**Crystals that contain magnesium: calculated band gap and effective electron mass**

We compute the band gap and effective electron mass of 14 crystals that contain magnesium with vdW-DF-cx, using SIESTA 5.4.2, and collect the results in the table below. All calculations use structures that we first relax with PBE. The mean atomic mass column reflects the composition only and is not a result of the calculations.

```
crystal,structure,mean atomic mass (u),band gap (eV),electron mass (mₑ)
LiMg6GaO8,P4/mmm,21.91,2.3,0.43
RbNa3Mg4F12,Im-3m,23.98,6.3,0.53
MgTiO3,R3m,24.03,2.3,0.45
Mg4ZnO5,R-3m,24.26,3.3,0.35
Mg2SiGeO6,Cm,24.53,3.1,0.36
Rb3NaMg4F12,Im-3m,30.23,6.8,0.50
MgZnO2,Pm,30.42,1.8,0.26
Ba3Mg2ZnB3O9F3,R3,36.16,4.1,0.49
MgZn5O6,R3,37.27,1.2,0.19
Ba3MgZn2B3O9F3,R3,38.12,3.9,0.49
MgZn4CdO6,Cm,41.19,0.9,0.17
MgZnSn2O6,R3,42.31,1.8,0.22
MgHfO3,R3m,50.16,1.9,0.39
Mg2Zn2Te3Se,R3m,80.14,1.4,0.12
```

The table spans effective electron mass values between 0.12 mₑ, for Mg2Zn2Te3Se, and 0.53 mₑ, for RbNa3Mg4F12. A larger effective electron mass mostly goes with a larger band gap in this set. One exception is LiMg6GaO8: its effective electron mass is larger than that of Mg4ZnO5 (0.43 mₑ against 0.35 mₑ), yet its band gap is smaller (2.3 eV against 3.3 eV).